# Table of Poisson's ratio, elastic constant C44, band gap and transverse speed of sound for crystals that contain scandium

For 11 crystals that contain scandium, the Poisson's ratio, elastic constant C44, band gap and transverse speed of sound were calculated with vdW-DF-cx using SIESTA. The results are collected in the following table.

| crystal | structure | Poisson's ratio | C44 (GPa) | band gap (eV) | transverse speed of sound (km/s) |
|---|---|---|---|---|---|
| CuScO2 | R-3m | 0.3574 | 18 | 2.344 | 3.155 |
| Sc2GaInSe6 | R3 | 0.3549 | 22 | 1.058 | 2.066 |
| ScIn3 | Cu3Au type | 0.3165 | 26 | 0.000 | 1.905 |
| Sc2GaInS6 | R3 | 0.3534 | 26 | 1.587 | 2.696 |
| ScGa3 | Cu3Au type | 0.2780 | 41 | 0.000 | 2.620 |
| ScPdAs | half-Heusler | 0.3413 | 55 | 0.475 | 2.429 |
| ScPdP | half-Heusler | 0.3534 | 61 | 0.581 | 2.705 |
| Sc2AlN3 | I-4m2 | 0.3515 | 71 | 2.066 | 3.955 |
| ScAl3 | Cu3Au type | 0.1824 | 73 | 0.000 | 4.838 |
| Sc2AlInN4 | P4/mmm | 0.2103 | 149 | 0.830 | 5.071 |
| ScN | rock salt | 0.1832 | 168 | 0.000 | 6.168 |

In general, the Poisson's ratio is higher where the band gap is larger. A counterexample is provided by Sc2AlN3 and Sc2GaInSe6. The former has the larger band gap, 2.066 eV as opposed to 1.058 eV, but the lower Poisson's ratio, 0.3515 as opposed to 0.3549. The comparison between Sc2AlInN4 and ScIn3 yields an additional exception, since Sc2AlInN4 combines the larger band gap (0.830 eV versus 0.000 eV) with a Poisson's ratio that is lower than that of ScIn3 (0.2103 versus 0.3165).